Here we collect the density of states near the Fermi level and mean nearest-neighbour distance of 10 crystals with the Heusler structure. The values come from calculations with MS2, run in VASP.

| crystal | DOS within 0.2 eV of the Fermi level (states/eV per atom) | mean nearest-neighbour distance (Å) |
|---|---|---|
| ScPt2Sn | 0.5 | 2.8287 |
| LiGa2Ru | 0.4 | 2.5848 |
| NiAg2Sn | 0.5 | 2.7620 |
| TaAlRu2 | 0.0 | 2.6528 |
| In2NiSn | 0.5 | 2.9894 |
| LiIn2Ir | 0.4 | 2.7866 |
| ScInPt2 | 0.4 | 2.8227 |
| Ta2RuRe | 0.6 | 2.7312 |
| Li2MgPb | 0.3 | 2.9293 |
| Li2MgSn | 0.2 | 2.8697 |

The smallest mean nearest-neighbour distance belongs to LiGa2Ru (2.5848 Å). The largest belongs to In2NiSn (2.9894 Å). Knowing the mean nearest-neighbour distance of a crystal here says little about its density of states near the Fermi level.